Calculated estimated Vickers hardness, band gap and Poisson's ratio of crystals that contain arsenic

Set: 6 crystals that contain arsenic. Quantities: estimated Vickers hardness, band gap and Poisson's ratio. Source: PBE calculations in VASP. Band gaps from PBE tend to be smaller than measured band gaps. These results say nothing about whether each crystal can be made. Some of the crystals are only known on paper.

```
crystal,estimated Vickers hardness (GPa),band gap (eV),Poisson's ratio
Al3As2P (Imm2),6.37,1.47,0.256
Al4As3P (Pm),5.61,0.27,0.256
Ga2InAs2P (Imm2),5.60,0.24,0.246
Ga5Sb2As2P (Imm2),5.44,0.00,0.232
AlIn4As4P (R3m),4.28,0.00,0.274
In2AsP (R3m),4.21,0.00,0.278
```

Group 1: the 3 crystals that contain indium, mean band gap 0.08 eV. Group 2: all others, mean band gap 0.58 eV. In most cases, where the estimated Vickers hardness is higher, the band gap is larger.